**Calculated band gaps for crystals that contain phosphorus**

The values below were calculated, not measured. They cover band gaps for 11 crystals that contain phosphorus and were obtained with rSCAN in VASP. Relaxation of the structures had been done with PBEsol, ahead of the calculations listed here. The mean atomic mass needed no calculation beyond the formula.

| crystal | band gap (eV) | mean atomic mass (u) |
|---|---|---|
| AlGa2Sb2P (I-4m2) | 0.74 | 73 |
| ScP (P6_3/mmc) | 0.00 | 38 |
| Al5As2P3 (Imm2) | 1.77 | 38 |
| Au4SiPbBi2P2 (Amm2) | 0.00 | 150 |
| ZnSnAsP (P3m1) | 0.22 | 72 |
| B2PN (Cm) | 0.32 | 17 |
| Ga2Sb2P3Cl3 (Pmm2) | 0.00 | 58 |
| AlB2Sb2P (I-4m2) | 0.00 | 54 |
| Ga2In4Sb3As2P (C2) | 0.24 | 95 |
| Al2In2Sb3P (Pmm2) | 0.73 | 85 |
| BeSiP2 (R3m) | 0.45 | 25 |

The data gave no sign of a clear link between band gap and mean atomic mass.